Results for crystals of space group Cmmm: net spin moments per atom

Calculations with PBEsol in GPAW 26.7.0 provided the net spin moments per atom of the 9 crystals of space group Cmmm collected in the following table. The mean atomic mass requires no calculation of the crystal, since it is fixed by the chemical formula.

```
crystal     mean atomic mass (u)  net moment per atom (μB)
Fe7NiPt8                  125.64                      1.46
FeNi2Pt                    92.08                      1.11
FeTeO4                     41.24                      0.70
FeNiBi2                   133.12                      0.62
Hf2VRh                    127.71                      0.34
AlFe2As3O9                 33.83                      0.33
CrSnO4                     39.12                      0.33
Mg3CoF8                    23.65                      0.25
VGeO4                      31.26                      0.15
```

As a rule, though with some deviations, the crystals whose net spin moment per atom is larger are also those whose mean atomic mass is higher. A counterexample is provided by Fe7NiPt8 and FeNiBi2. With a net spin moment per atom of 1.46 μB, Fe7NiPt8 exceeds the 0.62 μB of FeNiBi2 in this respect, yet its mean atomic mass is lower: 125.64 u, as opposed to 133.12 u for FeNiBi2. On average, the net spin moment per atom is 1.06 μB for the 3 crystals that contain nickel and 0.35 μB for the others. Of all the entries, Fe7NiPt8 shows the largest net spin moment per atom (1.46 μB), while VGeO4 shows the smallest net spin moment per atom (0.15 μB).